**Outward shift of the neighbours and density of states near the Fermi level of point defects in crystals that contain antimony**

This section reports calculated outward shift of the neighbours and density of states near the Fermi level for 7 point defects in crystals that contain antimony. All values come from r2SCAN calculations carried out in VASP 6.6.1.

\begin{tabular}{lrrrr}
\hline
crystal & crystal structure & defect & mean outward shift of neighbours (Å) & DOS within 0.4 eV of the Fermi level (states/eV per atom) \\
\hline
AlInSbN & R3m & Sb vacancy, cell of 27 atoms & -0.45 & 0.18 \\
TiSb2 & I4/mcm & Ti vacancy, cell of 23 atoms & 0.03 & 0.44 \\
In2SbP & P3m1 & P-on-In antisite (next to 1 P and 3 Sb), cell of 36 atoms & -0.07 & 0.09 \\
Nb3Sb & Pm-3n & Sb vacancy, cell of 31 atoms & -0.02 & 0.88 \\
Ga2InSb2As & P3m1 & As-on-Sb antisite (next to 4 Ga), cell of 24 atoms & -0.12 & 0.07 \\
Hf2GaSb3 & P-4m2 & Sb-on-Hf antisite, cell of 24 atoms & 0.11 & 0.38 \\
PtSb2 & Pa-3 & Pt-on-Sb antisite, cell of 24 atoms & -0.04 & 0.22 \\
\hline
\end{tabular}

The density of states near the Fermi level ranges from 0.07 states/eV per atom for the As-on-Sb antisite in Ga2InSb2As up to 0.88 states/eV per atom for the Sb vacancy in Nb3Sb. Taken as a whole, the table suggests that a higher density of states near the Fermi level usually accompanies a larger outward shift of the neighbours. One departure from the trend involves the Sb-on-Hf antisite in Hf2GaSb3 and the Sb vacancy in Nb3Sb. The outward shift of the neighbours is 0.11 Å for the Sb-on-Hf antisite in Hf2GaSb3 and -0.02 Å for the Sb vacancy in Nb3Sb, whereas the density of states near the Fermi level is 0.38 states/eV per atom and 0.88 states/eV per atom respectively, so the density of states near the Fermi level of the Sb-on-Hf antisite in Hf2GaSb3 is lower despite its larger outward shift of the neighbours. The 3 crystals that contain indium have a mean density of states near the Fermi level of 0.11 states/eV per atom, against 0.48 states/eV per atom for the rest.